### A table of elastic constant C44, elastic constant C33 and elastic constant C12 for crystals that contain zinc

Here we have 9 crystals that contain zinc, and for each one the table lists the elastic constant C44, elastic constant C33 and elastic constant C12, all calculated with SevenNet-l3i5 in SevenNet.

| crystal | C44 (GPa) | C33 (GPa) | C12 (GPa) |
|---|---|---|---|
| ZnPd6BBi (P-6) | 46.73 | 162.1 | 141 |
| Zn2Ge2C3 (R3m) | 8.69 | 204.8 | 123 |
| MgZn2CdSe4 (P3m1) | 14.49 | 87.7 | 38 |
| MgZn3GeO6 (R3m) | 39.72 | 201.2 | 225 |
| ZnPbTeSe (P3m1) | 0.00 | 54.4 | 21 |
| ZnCd2CuO4 (P3m1) | 13.96 | 170.7 | 95 |
| ZnPbPF (P4/nmm) | 5.12 | 93.1 | 45 |
| ZnCoTeO (R3m) | 4.21 | 167.1 | 80 |
| MgZn2SeS2 (P3m1) | 16.32 | 104.5 | 46 |

Nothing in the table has an elastic constant C33 above that of Zn2Ge2C3, 204.8 GPa, or below that of ZnPbTeSe, 54.4 GPa. There's a trend here: go to a higher elastic constant C12 and the elastic constant C33 tends to be higher too. One exception is ZnPd6BBi against ZnCd2CuO4: ZnPd6BBi has the higher elastic constant C12 (141 GPa against 95 GPa), yet its elastic constant C33 is lower, 162.1 GPa against 170.7 GPa. Split the table into the 3 crystals that contain selenium and the others, and the mean elastic constant C33 is 82.2 GPa for the first group and 166.5 GPa for the second. These are calculations, so they do not show whether every crystal here can be made. A few exist only on paper.